Results for crystals that contain tungsten: Young's modulus, volume per atom, elastic constant C44 and elastic constant C12

For 7 crystals that contain tungsten, Young's modulus, volume per atom, elastic constant C44 and elastic constant C12 were calculated with PBEsol in Quantum ESPRESSO. The table sums up what came out.

```
crystal         structure  Young's modulus (GPa)  volume per atom (Å³)  C44 (GPa)  C12 (GPa)
VWN2                P-6m2                  600.5                  9.26     205.02      187.5
W3Si                Pm-3n                  386.6                 14.70     123.22      164.9
WO3             ReO3 type                  335.4                 13.80      68.65       45.8
Zr2WSi2            P4/mbm                  299.3                 16.66     146.40      119.2
WO3                P4/nmm                  252.1                 13.94      59.94      205.4
AgWO3    cubic perovskite                  166.1                 11.82      24.01      128.6
AlRu2W            Heusler                  159.7                 13.96     127.58      269.7
```

Knowing the volume per atom of a crystal here tells you little about its Young's modulus. The volume per atom is largest for Zr2WSi2, at 16.66 Å³, and smallest for VWN2, at 9.26 Å³.